Below are calculated values of density of states near the Fermi level, volume per atom and Fermi velocity for 19 crystals that contain cobalt. The calculations used PBE in GPAW.

| crystal | structure | DOS within 0.2 eV of the Fermi level (states/eV per atom) | volume per atom (Å³) | mean Fermi velocity (×10⁵ m/s) |
|---|---|---|---|---|
| MnCoS2 | R-3m | 0.51 | 14.67 | 4.4 |
| CoNiB2 | P4/mmm | 0.45 | 7.87 | 4.2 |
| Mg2Co | CdI2 type | 0.58 | 17.12 | 4.0 |
| CoMoP2 | P-3m1 | 0.56 | 13.29 | 3.8 |
| NbAlCo2 | P4/mmm | 0.74 | 12.89 | 3.8 |
| Al2CoRh | P4/mmm | 0.33 | 12.69 | 3.7 |
| CoRh | R-3m | 1.48 | 12.89 | 3.5 |
| CoCu | Cmmm | 0.97 | 11.62 | 3.4 |
| CoCuPt | I4mm | 0.92 | 13.08 | 3.3 |
| CoNiPt | I4mm | 1.14 | 12.69 | 3.1 |
| Co2NiPt | I4/mmm | 1.10 | 12.27 | 3.1 |
| TiNbCoRu | P4mm | 0.70 | 14.65 | 3.0 |
| TiAlCoPt | P4mm | 0.87 | 14.05 | 2.8 |
| MnFeCo2 | P4/mmm | 0.58 | 11.72 | 2.8 |
| CoNi2Pt | P4mm | 1.31 | 12.28 | 2.8 |
| CoNiW2 | P4/mmm | 1.16 | 13.47 | 2.8 |
| CoNiCuMo | I-4m2 | 0.82 | 12.12 | 2.7 |
| TiAlCoNi | P4mm | 0.97 | 12.74 | 2.6 |
| AlCo2Mo | Heusler | 0.78 | 12.80 | 2.5 |

Mg2Co has the largest volume per atom in the table, at 17.12 Å³. CoNiB2 has the smallest, at 7.87 Å³. Knowing the volume per atom of a crystal in this table says little about its Fermi velocity. The volume per atom hardly separates NbAlCo2 (12.89 Å³) from AlCo2Mo (12.80 Å³). The Fermi velocity does, with 3.8 ×10⁵ m/s against 2.5 ×10⁵ m/s.